The table lists the minimum optical phonon frequency and volume per atom of 10 crystals that contain tin, calculated with LDA in the unnamed plane-wave code.

```
crystal            structure  min. optical phonon at Γ (cm⁻¹)  volume per atom (Å³)
BaSnO3      cubic perovskite                              128                  13.6
Ti2SnPb3O9                Cm                              −45                  12.4
Si2Ge3Sn                P3m1                               49                  23.0
ZnSnO2                  P4mm                              154                  16.1
Sc2CdSnO6              P-6m2                             −221                  12.6
SiSn3C4                P-43m                              142                  14.0
Ti2Fe4SnC             P4/mmm                             −291                  11.1
Al2CdSnO6              P-6m2                             −236                  11.8
GeSn2C                  P3m1                               43                  21.1
SnO2                P4_2/nmc                              −54                  11.1
```

In most cases the minimum optical phonon frequency is higher where the volume per atom is larger. Compared with ZnSnO2, Si2Ge3Sn has a larger volume per atom (23.0 Å³ against 16.1 Å³), while its minimum optical phonon frequency is lower (49 cm⁻¹ against 154 cm⁻¹). For the subset of 6 crystals that contain oxygen, the mean volume per atom is 12.9 Å³. For the remaining crystals it is 17.3 Å³.

Where the table lists a negative phonon frequency, that frequency is imaginary. Such a mode implies that this form of the structure is not stable.